## Films that contain oxygen, calculated minimum direct gap and electron affinity

Listed: 9 films that contain oxygen, with their minimum direct gap and electron affinity from PBE calculations in Quantum ESPRESSO 7.5. Structural relaxation was done separately, with r2SCAN.

```
crystal        crystal structure    film  minimum direct gap (eV)  electron affinity (eV)
Y2O3(010)                   Pccn  12.1 Å                     2.52                    1.81
HfSnO4(110)               I4_1md   9.6 Å                     2.49                    5.35
LaCuO2(11-20)               R-3m   7.6 Å                     2.12                    1.53
ZrO2(010)                 P2_1/c   7.8 Å                     2.02                    1.66
NaLaO2(11-20)               R-3m   5.4 Å                     1.76                    1.59
ZrSeO(100)                P4/nmm   9.1 Å                     1.07                    4.13
Cs2O(11-20)                 R-3m  10.3 Å                     0.82                    1.44
In2O3(100)                  C2/m   5.8 Å                     0.82                    5.44
Sr2PdO3(001)                Immm  12.7 Å                     0.45                    2.50
```

Y2O3(010) has the largest minimum direct gap in the table, 2.52 eV, and Sr2PdO3(001) the smallest, 0.45 eV. Electron affinity and minimum direct gap appear unrelated in these data. Similar electron affinity, different minimum direct gap: HfSnO4(110) has 5.35 eV and 2.49 eV, In2O3(100) has 5.44 eV and 0.82 eV.